For 11 crystals of space group R3m, the band gaps were calculated with SCAN using VASP 6.6.1, and the results are collected in the following table. The geometries were taken from an earlier relaxation with PBEsol. The mean atomic mass given in the table is not a calculated result but follows directly from the chemical formula.

| crystal | band gap (eV) | mean atomic mass (u) |
|---|---|---|
| Mg4Zn3O7 | 3.0 | 29.0 |
| Al2AsP | 1.7 | 40.0 |
| ScInN2 | 1.6 | 46.9 |
| Y2ScInN4 | 1.2 | 49.2 |
| Mn2NiCu | 0.0 | 58.0 |
| SnC | 0.9 | 65.4 |
| Al4Sb3As | 0.7 | 68.5 |
| Ga3BSb4 | 0.0 | 88.4 |
| NbGe2Sb | 0.0 | 90.0 |
| InAgTeS | 0.0 | 95.6 |
| Co2Pt2SnSb | 0.0 | 124.7 |

Sorting the crystals by band gap reveals a general tendency for the mean atomic mass to be lower where the band gap is larger. A counterexample is provided by Al4Sb3As, whose band gap of 0.7 eV is larger than the 0.0 eV of Mn2NiCu, while its mean atomic mass of 68.5 u is higher than that of Mn2NiCu, which is 58.0 u. Averaged over the 4 crystals that contain antimony, the band gap is 0.2 eV, compared with 1.2 eV for the others.